**Numerical experiment: minimum direct gap and ionisation energy of films that contain lead**

Recorded below are the minimum direct gap and ionisation energy of 15 films that contain lead. Every value was calculated with PBE using GPAW 26.7.0. No relaxation was performed at this stage. The structures had already been relaxed with PBEsol.

<table>
<tr><th>crystal</th><th>crystal structure</th><th>film</th><th>minimum direct gap (eV)</th><th>ionisation energy (eV)</th></tr>
<tr><td>PbCl2(010)</td><td>Pnma</td><td>6.7 Å</td><td>2.756</td><td>7.2</td></tr>
<tr><td>CaPbF4(010)</td><td>P2_1/m</td><td>7.5 Å</td><td>4.784</td><td>6.6</td></tr>
<tr><td>PbF2(010)</td><td>Pnma</td><td>5.8 Å</td><td>4.336</td><td>5.8</td></tr>
<tr><td>CaPbS2(11-20)</td><td>R-3m</td><td>4.1 Å</td><td>2.683</td><td>5.0</td></tr>
<tr><td>SiGePbC(11-20)</td><td>R3m</td><td>3.8 Å</td><td>0.851</td><td>4.8</td></tr>
<tr><td>PbTe(001)</td><td>rock salt</td><td>9.6 Å</td><td>0.773</td><td>4.5</td></tr>
<tr><td>PbSnS2(10-10)</td><td>R-3m</td><td>8.3 Å</td><td>0.550</td><td>4.4</td></tr>
<tr><td>Pb5TeSe4(100)</td><td>C2/m</td><td>12.6 Å</td><td>0.695</td><td>4.4</td></tr>
<tr><td>PbS(110)</td><td>rock salt</td><td>12.5 Å</td><td>1.013</td><td>4.3</td></tr>
<tr><td>Pb3TeSe2(110)</td><td>I4/mmm</td><td>6.2 Å</td><td>0.967</td><td>4.3</td></tr>
<tr><td>Sn2PbTe2Se(11-20)</td><td>P3m1</td><td>6.6 Å</td><td>0.601</td><td>4.2</td></tr>
<tr><td>PbSe(001)</td><td>rock salt</td><td>9.1 Å</td><td>0.738</td><td>4.2</td></tr>
<tr><td>Pb2SeS(110)</td><td>P4/mmm</td><td>9.0 Å</td><td>0.694</td><td>4.2</td></tr>
<tr><td>CaPbH4(100)</td><td>Pmn2_1</td><td>5.4 Å</td><td>1.068</td><td>3.4</td></tr>
<tr><td>Li2MgPb(0001)</td><td>P6_3/mmc</td><td>4.3 Å</td><td>0.282</td><td>2.6</td></tr>
</table>

Sorting the table by ionisation energy shows the minimum direct gap increasing for the most part. The tendency fails for PbSnS2(10-10) relative to CaPbH4(100): the ionisation energy is higher for PbSnS2(10-10) (4.4 eV, as against 3.4 eV), whereas the minimum direct gap is smaller (0.550 eV, as against 1.068 eV). For the 3 crystals that contain calcium, the mean minimum direct gap comes to 2.845 eV. The remaining crystals average 1.188 eV.